Set: 10 crystals of space group P-3m1 that contain sulfur. Quantities: density, volume per atom, band gap and effective hole mass. Source: rVV10 calculations in the unnamed code.

| crystal | density (g/cm³) | volume per atom (Å³) | band gap (eV) | hole mass (mₑ) |
|---|---|---|---|---|
| V2Pd3S8 | 3.8 | 23.004 | 0.82 | 1.108 |
| Sc2Ge2S5 | 3.4 | 21.401 | 1.08 | 0.593 |
| ZrPt3S8 | 6.3 | 20.411 | 0.58 | 0.924 |
| Sc2Ge2Se3S2 | 4.3 | 23.048 | 0.87 | 0.667 |
| Hf3TiS8 | 5.3 | 21.972 | 0.42 | 0.754 |
| Pt3SnS8 | 6.6 | 20.206 | 0.53 | 0.550 |
| Si2SeS3 | 3.3 | 19.611 | 0.92 | 0.568 |
| Hf3Se2S4 | 6.4 | 23.711 | 0.64 | 0.317 |
| ZrSn3S8 | 4.2 | 23.454 | 0.88 | 0.691 |
| ZrHfS4 | 4.8 | 22.920 | 0.81 | 0.706 |

Of all entries, Sc2Ge2S5 shows the largest band gap, 1.08 eV. At the other end is Hf3TiS8, with 0.42 eV. In most cases, where the band gap is larger, the density is lower. The trend fails for Hf3Se2S4 against Hf3TiS8. Band gap: 0.64 eV and 0.42 eV. Density: 6.4 g/cm³ and 5.3 g/cm³. The density of Hf3Se2S4 is higher despite the larger band gap. Group 1: the 3 crystals that contain hafnium, mean band gap 0.62 eV. Group 2: all others, mean band gap 0.81 eV.